### Calculated surface energy, density of states near the Fermi level and mean nearest-neighbour distance of films that contain copper

We calculated the surface energy, density of states near the Fermi level and mean nearest-neighbour distance of 17 films that contain copper. The method was PBE, and the program was GPAW. The results are in the table.

| crystal | crystal structure | film | surface energy (J/m²) | DOS within 0.2 eV of the Fermi level (states/eV per atom) | mean nearest-neighbour distance (Å) |
|---|---|---|---|---|---|
| BaGaCu2(11-20) | R-3m | 6.5 Å | 0.74 | 0.8 | 2.68 |
| GaCuTe2(11-20) | R-3m | 6.0 Å | 0.39 | 0.7 | 2.67 |
| TiAl4Cu(010) | Amm2 | 7.9 Å | 1.48 | 0.6 | 2.63 |
| Cu3AuSn4(10-10) | P-3m1 | 11.0 Å | 0.68 | 0.5 | 2.63 |
| TiCu(100) | P4/nmm | 4.7 Å | 2.00 | 1.2 | 2.59 |
| CdCu2Sn(11-20) | P-6m2 | 6.3 Å | 0.74 | 0.5 | 2.58 |
| AlCu(11-20) | R-3m | 8.3 Å | 1.13 | 0.4 | 2.57 |
| ZnCu2(100) | C2/m | 15.7 Å | 1.32 | 0.3 | 2.56 |
| CuSe(10-10) | NiAs type | 6.7 Å | 0.35 | 0.6 | 2.52 |
| CoCu2(001) | I4/mmm | 11.2 Å | 1.50 | 0.9 | 2.50 |
| NiCu5(110) | C2/m | 9.8 Å | 1.65 | 0.4 | 2.50 |
| AlCuPt(010) | Ima2 | 9.8 Å | 1.31 | 0.3 | 2.43 |
| Ga3CoCu(11-20) | P3m1 | 8.2 Å | 1.11 | 0.5 | 2.43 |
| Co2Cu(110) | I4/mmm | 7.2 Å | 2.06 | 1.0 | 2.41 |
| CuSnAs2(110) | I-42d | 4.1 Å | 0.53 | 0.7 | 2.41 |
| CuSi2P3(11-20) | P3m1 | 5.6 Å | 0.46 | 0.5 | 2.24 |
| CuS(0001) | P6_3/mmc | 13.7 Å | 0.56 | 0.2 | 2.23 |

The highest surface energy belonged to Co2Cu(110). It came to 2.06 J/m². The lowest belonged to CuSe(10-10), at 0.35 J/m². In these crystals, the density of states near the Fermi level did not follow the surface energy in any clear way.